The following table collects calculated change in volume per atom and distance to the site's neighbours for 10 arsenic-doped crystals that contain germanium. We obtain them with PET-OMAD-S in UPET.

| crystal | crystal structure | defect | change in volume (%) | mean distance to neighbours (Å) |
|---|---|---|---|---|
| Ge3Sn | Fmm2 | As-doped, cell of 32 atoms | -0.83 | 2.55 |
| Ca3GeO | Imma | As-doped, cell of 30 atoms | -0.28 | 3.33 |
| YCo2Ge2 | I4/mmm | As-doped, cell of 25 atoms | -0.10 | 2.35 |
| SiGe | wurtzite | As-doped, cell of 48 atoms | 0.07 | 2.43 |
| W5Si6Ge4 | Cm | As-doped, cell of 30 atoms | 0.10 | 2.67 |
| Ge3C | P-3m1 | As-doped, cell of 32 atoms | 0.43 | 2.40 |
| SiGe5C2 | P3m1 | As-doped, cell of 32 atoms | 0.44 | 2.38 |
| Si3Ge2 | Cm | As-doped, cell of 30 atoms | 0.64 | 2.45 |
| W2MoSi4Ge2 | C2 | As-doped, cell of 27 atoms | 0.84 | 2.68 |
| Ti8Si7Ge | C2/m | As-doped, cell of 32 atoms | 1.40 | 2.80 |

The change in volume per atom ranges from -0.83 % for As-doped Ge3Sn to 1.40 % for As-doped Ti8Si7Ge. Across the table, the distance to the site's neighbours and the change in volume per atom vary without any evident connection. The 6 crystals that contain silicon have a mean change in volume per atom of 0.58 %, the others a mean of -0.20 %.